## Computed maximum gap near the Fermi level and substitution energy across point defects in crystals that contain magnesium

For 9 point defects in crystals that contain magnesium, the maximum gap near the Fermi level and substitution energy were calculated with LDA using SIESTA 5.4.2, and the results are given below.

```
crystal	crystal structure	defect	max. gap near the Fermi level (eV)	substitution energy (eV)
CaMg2Bi2	P-3m1	Sb-doped, cell of 30 atoms	0.690	-0.38
Mg4TeSe3	P-43m	Sb-doped, cell of 32 atoms	1.312	3.27
Mg3SeS2	P3m1	As-doped, cell of 24 atoms	1.994	3.65
MgWO4	P2/c	S-doped, cell of 24 atoms	2.073	4.71
Mg4GeSnO8	P3m1	Zn-doped, cell of 28 atoms	2.291	3.03
MgO2	Pa-3	Pb-doped, cell of 48 atoms	2.456	5.21
MgZnSi2O6	R3	Sb-doped, cell of 40 atoms	2.651	7.21
CaMg3O8	R-3	Na-doped, cell of 48 atoms	3.296	3.68
MgSiO3	R-3	Au-doped, cell of 70 atoms	3.641	8.69
```

The maximum gap near the Fermi level ranges from 0.690 eV for Sb-doped CaMg2Bi2 to 3.641 eV for Au-doped MgSiO3. Most crystals with a higher substitution energy also show a larger maximum gap near the Fermi level, although the pattern is not strict. The tendency does not hold for As-doped Mg3SeS2 and Zn-doped Mg4GeSnO8. With 3.65 eV against 3.03 eV, As-doped Mg3SeS2 leads in substitution energy, while its maximum gap near the Fermi level of 1.994 eV is smaller than the 2.291 eV of Zn-doped Mg4GeSnO8. The mean maximum gap near the Fermi level is 2.735 eV among the 6 crystals that contain oxygen and 1.332 eV among the others. Each defect is neutral, and its energy is defined by exchange of atoms with the pure elements.